The 7 crystals of space group P4/mmm in the table were treated with LDA in VASP, and their product of resistivity and mean free path, c-axis Drude plasma energy, lattice parameter a and formation energy are given as calculated.

| crystal | resistivity × mean free path (×10⁻¹⁶ Ω m²) | c-axis Drude plasma energy (eV) | a (Å) | formation energy (eV/atom) |
|---|---|---|---|---|
| CoW | 7.487 | 5.700 | 2.620 | -0.032 |
| TiAl2Ni | 11.951 | 4.438 | 2.800 | -0.589 |
| NbMo | 5.841 | 8.869 | 2.631 | 0.203 |
| RhW | 7.443 | 6.967 | 2.708 | -0.190 |
| TiAl2Pt | 20.568 | 4.003 | 2.877 | -0.727 |
| CuW | 5.924 | 5.384 | 2.594 | 0.348 |
| IrW | 7.765 | 6.998 | 2.736 | -0.302 |

No crystal in the table exceeds NbMo in c-axis Drude plasma energy, at 8.869 eV, and none falls below TiAl2Pt, at 4.003 eV. The c-axis Drude plasma energy broadly decreases as the product of resistivity and mean free path increases across the table. One departure from this trend concerns IrW and CuW. Although the product of resistivity and mean free path of IrW is larger (7.765 ×10⁻¹⁶ Ω m² versus 5.924 ×10⁻¹⁶ Ω m²), its c-axis Drude plasma energy is higher (6.998 eV versus 5.384 eV). Replacing one element by its heavier group neighbours raises the c-axis Drude plasma energy at every step: CoW 5.700 eV, RhW 6.967 eV, IrW 6.998 eV. Although the product of resistivity and mean free path is almost equal for the two crystals (5.841 ×10⁻¹⁶ Ω m² for NbMo, 5.924 ×10⁻¹⁶ Ω m² for CuW), they differ clearly in c-axis Drude plasma energy (8.869 eV against 5.384 eV).